### Mean nearest-neighbour distance and formation energy of crystals that contain nitrogen

The following table holds calculated mean nearest-neighbour distance and formation energy for 14 crystals that contain nitrogen. UPET 0.3.1 was used with PET-OMat-S for all of them.

```
crystal     structure  mean nearest-neighbour distance (Å)  formation energy (eV/atom)
Sc2GaBN4         P3m1                               1.8514                      -0.857
AlAs2N3            R3                               1.9086                       0.208
Hf2GeSn3N8         Pm                               1.9943                      -0.372
Ga2InN3        C222_1                               2.0090                      -0.299
Ga6AsN5          P31m                               2.0174                      -0.340
Cr2WMoN2         P4mm                               2.0467                      -0.243
Mg4OsN4         P-43m                               2.0887                       0.069
ScGaIn2N4       I-4m2                               2.1993                      -0.302
Sc3N2            R-3m                               2.2068                      -1.583
ZrMoN2         P4/mmm                               2.2295                      -0.963
ZrHf2WN4         P2/m                               2.2322                      -1.346
YSc3InN5           Cm                               2.2636                      -1.449
Hf2InN3          Immm                               2.2802                      -0.933
Y5InN6           C2/m                               2.4207                      -1.446
```

AlAs2N3 has the highest formation energy, with 0.208 eV/atom. Sc3N2 has the lowest, with -1.583 eV/atom. As a rule, a higher formation energy goes with a smaller mean nearest-neighbour distance in this table. The tendency does not hold for Mg4OsN4 and Sc2GaBN4. The formation energy of Mg4OsN4 is 0.069 eV/atom, that of Sc2GaBN4 is -0.857 eV/atom. The mean nearest-neighbour distance of Mg4OsN4 is 2.0887 Å, that of Sc2GaBN4 is 1.8514 Å, so it is larger for Mg4OsN4. Hf2InN3 and Sc3N2 also depart from the tendency: Hf2InN3 has the higher formation energy (-0.933 eV/atom against -1.583 eV/atom), yet its mean nearest-neighbour distance is larger (2.2802 Å against 2.2068 Å).